Table of density and volume per atom for crystals that contain selenium

What follows is a table of density and volume per atom for 13 crystals that contain selenium, computed with LAMMPS at the Stillinger-Weber level. No calculation is needed for the mean atomic mass, which is obtained from the composition given by the formula.

\begin{tabular}{lrrr}
\hline
crystal & density (g/cm³) & mean atomic mass (u) & volume per atom (Å³) \\
\hline
Zn5Se2S3 (C2) & 4.55 & 58.10 & 21.2 \\
Zn4TeSeS2 (Pm) & 4.82 & 66.53 & 22.9 \\
Zn2CdSe2S (Cm) & 5.13 & 72.20 & 23.4 \\
Zn3Hg3Se2S4 (P1) & 6.40 & 90.34 & 23.4 \\
Cd2Hg2SeS3 (Pmm2) & 6.47 & 100.14 & 25.7 \\
Zn3Cd3Te2Se2S2 (Pm) & 5.38 & 84.22 & 26.0 \\
Zn3Te2Se (C222) & 5.55 & 88.39 & 26.5 \\
CdSe (P6\_222) & 5.96 & 95.69 & 26.7 \\
Cd6Te2SeS3 (P3m1) & 5.44 & 92.07 & 28.1 \\
Cd3TeSe2 (P6\_3mc) & 5.81 & 103.80 & 29.7 \\
Cd3HgTe2SeS (P3m1) & 6.28 & 113.01 & 29.9 \\
Hg3Te2Se (Imm2) & 8.16 & 155.99 & 31.8 \\
Cd3Te2Se (Imm2) & 5.85 & 111.90 & 31.8 \\
\hline
\end{tabular}

Across the table, crystals with a higher mean atomic mass tend to have a higher density as well, although the trend is not strict. Set against Zn3Hg3Se2S4, Cd3TeSe2 breaks the pattern: with 103.80 u its mean atomic mass is higher than the 90.34 u of Zn3Hg3Se2S4, but with 5.81 g/cm³ its density is lower than the 6.40 g/cm³ of Zn3Hg3Se2S4. Density is the mean atomic mass divided by the volume per atom, so Cd3TeSe2 can be less dense than Zn3Hg3Se2S4 while having heavier atoms, provided those atoms take up enough room. This is the case here, with a volume per atom of 29.7 Å³ for Cd3TeSe2 against 23.4 Å³ for Zn3Hg3Se2S4. A further exception is Cd3HgTe2SeS, which has a higher mean atomic mass than Cd2Hg2SeS3 (113.01 u against 100.14 u), yet its density, at 6.28 g/cm³, is lower than that of Cd2Hg2SeS3, which is 6.47 g/cm³. The lower density of Cd3HgTe2SeS despite its heavier atoms comes down to the space they occupy. Each atom of Cd3HgTe2SeS has 29.9 Å³ of volume, compared with 25.7 Å³ for Cd2Hg2SeS3, and because density is mean atomic mass over volume per atom, the extra room outweighs the extra mass.